Calculation of ionisation energy, electron affinity and mean nearest-neighbour distance for single layers

Listed below are the ionisation energy, electron affinity and mean nearest-neighbour distance of 13 single layers. All values were calculated at the r2SCAN+D3(BJ) level, with VASP used throughout.

\begin{tabular}{lrrr}
\hline
crystal & ionisation energy (eV) & electron affinity (eV) & mean nearest-neighbour distance (Å) \\
\hline
BN & 6.032 & 0.80 & 1.444 \\
Ga2NiS4 & 4.841 & 3.68 & 2.259 \\
Tl2O & 5.017 & 3.80 & 2.534 \\
BiI3 & 6.763 & 3.84 & 3.094 \\
W2MoSe2S4 & 5.753 & 3.96 & 2.428 \\
ScAlCl6 & 8.393 & 4.01 & 2.348 \\
GaTeCl & 6.826 & 4.11 & 2.326 \\
ZrPbBr6 & 7.263 & 4.20 & 2.687 \\
Pt2SnSe4S2 & 6.262 & 4.33 & 2.465 \\
BiIO & 6.575 & 4.64 & 2.687 \\
HfSn2S6 & 6.948 & 5.53 & 2.553 \\
In2S3 & 7.214 & 5.75 & 2.573 \\
VF4 & 8.309 & 7.08 & 1.813 \\
\hline
\end{tabular}

- Crystals with a higher ionisation energy tend to have a larger electron affinity as well.
- Not every pair fits. For ScAlCl6 the ionisation energy is 8.393 eV and the electron affinity is 4.01 eV. For BiIO they are 6.575 eV and 4.64 eV. The electron affinity of ScAlCl6 is smaller, although its ionisation energy is higher.
- Of all entries, VF4 has the largest electron affinity and BN the smallest, with 7.08 eV and 0.80 eV respectively.
- A pair with closely matching ionisation energies is formed by ScAlCl6 (8.393 eV) and VF4 (8.309 eV). Their electron affinities are nevertheless clearly apart, at 4.01 eV and 7.08 eV.